### Table of band gaps for crystals that contain germanium

Below are band gaps of 10 crystals that contain germanium. We calculated them with VASP at the r2SCAN level. The geometries come from an earlier relaxation with PBE. The column for mean atomic mass comes from the formula alone.

\begin{tabular}{lrrr}
\hline
crystal & structure & band gap (eV) & mean atomic mass (u) \\
\hline
W3GePb5 & Fmm2 & 0.000 & 184.46 \\
Ge2BiSbTe5 & Cm & 0.425 & 123.78 \\
CoPtSiGe & Pmn2\_1 & 0.000 & 88.68 \\
MgGeBiP & R3m & 0.000 & 84.22 \\
WMoSi3Ge & Amm2 & 0.000 & 72.78 \\
MnGeS2 & C2/m & 0.537 & 47.92 \\
Mn4GeS8 & F-43m & 0.000 & 42.22 \\
ZrGeO4 & Cmmm & 1.855 & 37.98 \\
Zr2SiGeO8 & Cmm2 & 2.994 & 34.26 \\
GeSiC2 & R3m & 1.755 & 31.18 \\
\hline
\end{tabular}

Where the mean atomic mass is higher, the band gap is usually smaller. Ge2BiSbTe5 and WMoSi3Ge go against this tendency. Ge2BiSbTe5 has the higher mean atomic mass (123.78 u against 72.78 u), but its band gap is larger (0.425 eV against 0.000 eV).